**Crystals of space group I4/mcm that contain tellurium: lattice parameter c and formation energy**

For 9 crystals of space group I4/mcm that contain tellurium, the table gives lattice parameter c and formation energy. The values come from r2SCAN calculations that I run in GPAW 26.7.0. No calculation goes into the mean atomic mass. The formula fixes it.

```
crystal,c (Å),mean atomic mass (u),formation energy (eV/atom)
RbInTe2,7.4425,114,-0.9054
KInTe2,7.3715,102,-0.8916
LiGaTe2,6.7466,83,-0.6272
InTlTe2,7.2590,144,-0.4846
GaTlTe2,6.8640,132,-0.4580
InTe,7.1880,121,-0.3832
GaInTe2,6.7648,110,-0.3645
AlGaTe2,6.7117,88,-0.3450
GaCuTe2,6.5817,97,0.1161
```

The lattice parameter c and the formation energy mostly run against each other. A larger lattice parameter c usually comes with a lower formation energy. Compare InTe with LiGaTe2. The lattice parameter c is 7.1880 Å for InTe and 6.7466 Å for LiGaTe2. The formation energy is -0.3832 eV/atom and -0.6272 eV/atom. So InTe has the larger lattice parameter c and yet the higher formation energy.